In this table you will find 13 point defects in crystals that contain platinum. I computed their density of states near the Fermi level and substitution energy with PBEsol, running Quantum ESPRESSO.

\begin{tabular}{lrrrr}
\hline
crystal & crystal structure & defect & DOS within 0.4 eV of the Fermi level (states/eV per atom) & substitution energy (eV) \\
\hline
PtBi2 & P31m & Sn-doped, cell of 27 atoms & 0.42 & -0.162 \\
SrPtSi & P2\_13 & Ba-doped, cell of 24 atoms & 0.25 & 0.133 \\
PdPtTe4 & P-3m1 & Se-doped, cell of 24 atoms & 0.43 & 0.097 \\
LiGa2Pt & Heusler & Sn-doped, cell of 32 atoms & 0.24 & 0.583 \\
NbPt4MoSi6 & Pm & Zn-doped, cell of 24 atoms & 0.21 & 1.737 \\
LaZnPt2 & P6\_3/mmc & Al-doped, cell of 24 atoms & 0.47 & -0.686 \\
NiPtSi & P-62m & As-doped, cell of 27 atoms & 0.24 & 1.245 \\
LaPt5 & P6/mmm & Ba-doped, cell of 36 atoms & 0.64 & 1.667 \\
Pt & fcc & Ag-doped, cell of 27 atoms & 1.44 & 0.175 \\
ZrTi2PtSi4 & Pm & Ag-doped, cell of 32 atoms & 0.58 & 1.448 \\
Ti2PtIrSi4 & Pm & Mg-doped, cell of 32 atoms & 0.45 & 1.819 \\
Mg3AlPt2 & Fd-3m & Au-doped, cell of 24 atoms & 0.36 & 0.866 \\
PtSb2 & Pa-3 & Au-doped, cell of 24 atoms & 0.24 & 1.286 \\
\hline
\end{tabular}

The substitution energy ranges from −0.686 eV for Al-doped LaZnPt2 up to 1.819 eV for Mg-doped Ti2PtIrSi4. Knowing the substitution energy of a crystal in this table tells us little about its density of states near the Fermi level. Splitting the table into the 5 crystals that contain silicon and the rest, I find mean values of substitution energy of 1.276 eV and 0.478 eV. The defects are neutral, and their energies are for atoms exchanged with the pure elements.